Crystals of two elements, calculated elastic constant C33 and mean nearest-neighbour distance

This table contains 12 crystals of two elements and their elastic constant C33 and mean nearest-neighbour distance, each calculated with r2SCAN+rVV10 in VASP.

| crystal | structure | C33 (GPa) | mean nearest-neighbour distance (Å) |
|---|---|---|---|
| HC | P-3m1 | 31 | 1.1068 |
| BP | P6_3/mmc | 28 | 1.8471 |
| HgTe | wurtzite | 74 | 2.8317 |
| Au3Pd | P-6m2 | 224 | 2.8399 |
| PtS2 | CdI2 type | 24 | 2.3904 |
| MoTe2 | P6_3/mmc | 43 | 2.7241 |
| HgS | P3_221 | 51 | 2.3933 |
| PbS2 | P6_3mc | 29 | 2.6873 |
| VB2 | P6/mmm | 520 | 1.9125 |
| SnSe2 | CdI2 type | 28 | 2.7129 |
| InP | wurtzite | 139 | 2.5465 |
| PbI2 | P3m1 | 18 | 3.2406 |

VB2 shows the highest elastic constant C33, 520 GPa, while PbI2 shows the lowest elastic constant C33, 18 GPa. The mean nearest-neighbour distance and the elastic constant C33 show no clear relation in this table.